The table below lists the minimum optical phonon frequency, maximum zone-centre phonon frequency without LO shift and band gap of 10 crystals of space group P-4m2, all of which I calculated with optB88-vdW in SIESTA 5.4.2.

```
crystal  min. optical phonon at Γ (cm⁻¹)  max. phonon at Γ, no LO shift (cm⁻¹)  band gap (eV)
HfTiO4                           -133.41                                   690           2.34
HfSnO4                             77.43                                   663           1.45
GaBP2                             164.25                                   656           0.49
ZrHfO4                             61.08                                   648           4.12
YNbO4                            -197.50                                   634           1.56
MgZnO2                            195.02                                   538           2.06
CaZnO2                            185.50                                   477           1.32
Ga2AsP                             61.47                                   348           0.62
In2AsP                             45.77                                   301           0.00
InCuSe2                            50.15                                   200           0.00
```

I see a general tendency for the maximum zone-centre phonon frequency without LO shift to be higher in crystals whose band gap is larger. Compare MgZnO2 and GaBP2. Although the band gap of MgZnO2 (2.06 eV) is larger than that of GaBP2 (0.49 eV), the maximum zone-centre phonon frequency without LO shift of MgZnO2 (538 cm⁻¹) is lower than that of GaBP2 (656 cm⁻¹). I also find the tendency broken by ZrHfO4 and HfSnO4. The band gap of ZrHfO4 is larger, 4.12 eV compared with 1.45 eV for HfSnO4, but its maximum zone-centre phonon frequency without LO shift is lower, at 648 cm⁻¹ against 663 cm⁻¹. A mean band gap of 2.14 eV for the 6 crystals that contain oxygen stands against a mean of 0.28 eV for all others.

Imaginary frequencies are written here with a minus sign. When the table contains one, the structure is not stable in the form shown.